The degree of spin polarisation near the Fermi level and net spin moment per atom of crystals of three elements from calculations

For 6 crystals of three elements, we compute the degree of spin polarisation near the Fermi level and net spin moment per atom with rMGGAC, using VASP 6.6.1, and collect the results in the table below. For the geometry, we rely on a prior relaxation with PBEsol.

| crystal | structure | degree of spin polarisation (%) | net moment per atom (μB) |
|---|---|---|---|
| Mn3Ge2Pb | P6/mmm | 0.12 | 1.319 |
| Mn3Ge2Sn | P6/mmm | 23.18 | 1.179 |
| Fe6Ge2C | P-62m | 31.21 | 1.483 |
| AlFe6Ge2 | P-62m | 66.37 | 1.616 |
| GaFe6Ge2 | P-62m | 68.58 | 1.617 |
| Fe6Ge2B | P-62m | 70.15 | 1.540 |

Crystals with a higher degree of spin polarisation near the Fermi level tend to have a larger net spin moment per atom as well. Mn3Ge2Sn does not follow this trend. Its degree of spin polarisation near the Fermi level is higher than that of Mn3Ge2Pb (23.18 % against 0.12 %), but its net spin moment per atom is smaller (1.179 μB against 1.319 μB). Of all the crystals here, GaFe6Ge2 shows the largest net spin moment per atom, at 1.617 μB, while Mn3Ge2Sn shows the smallest net spin moment per atom, at 1.179 μB.